### Worked example: change in volume per atom and distance to the site's neighbours of point defects in crystals that contain nitrogen

In the table that follows, each of 11 point defects in crystals that contain nitrogen is listed with its change in volume per atom and distance to the site's neighbours, as calculated in UPET with PET-OMat-S.

| crystal | crystal structure | defect | change in volume (%) | mean distance to neighbours (Å) |
|---|---|---|---|---|
| WMoN2 | Pmm2 | 12.5% Sb | 3.45 | 2.4231 |
| GaAlN2 | Pmn2_1 | Si-doped, cell of 32 atoms | -1.53 | 1.7922 |
| Sc3In2N5 | C2/m | 12.5% Cd | 0.29 | 2.4007 |
| Al2GaN3 | P6_3mc | 16.7% C | 2.09 | 2.0095 |
| Sc3Al2N5 | R-3m | In-doped, cell of 40 atoms | 2.38 | 2.2447 |
| Si2GeN4 | Cc | 25% B | -4.86 | 1.6200 |
| Zr2HfN3 | P-6m2 | 16.7% W | -1.05 | 2.2346 |
| ZrHfN2 | Pm | 8.33% C | 0.66 | 2.2738 |
| Ta3Nb3CN5 | P4mm | 5% Se | 4.14 | 2.5945 |
| Al3PN2 | P3m1 | 8.33% C | 0.16 | 1.9688 |
| Zr2Hf5N7 | Immm | 14.3% O | 0.13 | 2.3239 |

If we order the crystals by change in volume per atom, the distance to the site's neighbours mostly increases along the list, so a larger change in volume per atom tends to come with a larger distance to the site's neighbours. Al2GaN3 with 16.7% C and Zr2Hf5N7 with 14.3% O go against this tendency. Al2GaN3 with 16.7% C has the larger change in volume per atom (2.09 % against 0.13 %), yet its distance to the site's neighbours is smaller: 2.0095 Å against 2.3239 Å. For the 4 crystals that contain aluminium, the distance to the site's neighbours averages 2.0038 Å, whereas the remaining crystals have a mean of 2.2672 Å. Of all the crystals in the table, Ta3Nb3CN5 with 5% Se has the largest distance to the site's neighbours, 2.5945 Å, and Si2GeN4 with 25% B the smallest, 1.6200 Å.